### Maximum gap near the Fermi level and maximum atomic spin moment across point defects in crystals that contain lithium, computed values

The table below lists the maximum gap near the Fermi level and maximum atomic spin moment of 7 point defects in crystals that contain lithium, all calculated with PBEsol+U in SIESTA 5.4.2. We did not relax the structures with the same method. They had been relaxed with PBEsol before these calculations.

```
crystal	crystal structure	defect	max. gap near the Fermi level (eV)	max. spin moment of an atom (μB)
LiMnRhO4	Imma	Mn-on-Rh antisite, cell of 28 atoms	0.29	3.292
Li4Co3OF8	Cm	F vacancy (site 6 of 8), cell of 47 atoms	0.94	2.719
Li2CrO4	Cmcm	O vacancy (2-fold site), cell of 27 atoms	1.39	1.625
LiMgVO4	Cmcm	V vacancy, cell of 27 atoms	1.55	1.273
Li2MnF6	P4_2/mnm	F vacancy (site 2 of 2), cell of 35 atoms	1.86	3.754
Li2AlFeO4	Pmn2_1	S-doped, cell of 32 atoms	1.95	4.090
LiTaO3	R3c	Zr-doped, cell of 40 atoms	3.54	0.084
```

Zr-doped LiTaO3 has the largest maximum gap near the Fermi level in the table, at 3.54 eV, and the Mn-on-Rh antisite in LiMnRhO4 has the smallest maximum gap near the Fermi level, at 0.29 eV. In this table the maximum gap near the Fermi level and the maximum atomic spin moment show no clear relation to each other.